## Calculated Fermi velocity and maximum atomic spin moment for crystals that contain aluminium

Calculated Fermi velocity and maximum atomic spin moment of 10 crystals that contain aluminium. Method PBE, program CP2K 2026.2. Structures were relaxed beforehand with PBEsol.

```
crystal             mean Fermi velocity (×10⁵ m/s)  max. spin moment of an atom (μB)
AlCo3 (P-6m2)                                3.106                              1.67
NbAlCo2 (P4/mmm)                             3.172                              0.97
AlCo (R-3m)                                  3.332                              0.84
AlNi3 (Cu3Au type)                           2.558                              0.25
Al2CoNi (P4/mmm)                             3.464                              0.64
AlCoNiIr (Pmmm)                              2.495                              1.28
MnAl2Ir (P4/mmm)                             4.159                              1.87
AlCo (P4/nmm)                                3.273                              1.21
Mn2AlAu (Pmmm)                               3.223                              3.29
Mn2ZnAl (P4/mmm)                             3.861                              3.00
```

In this table, Fermi velocity does not follow maximum atomic spin moment in any clear way.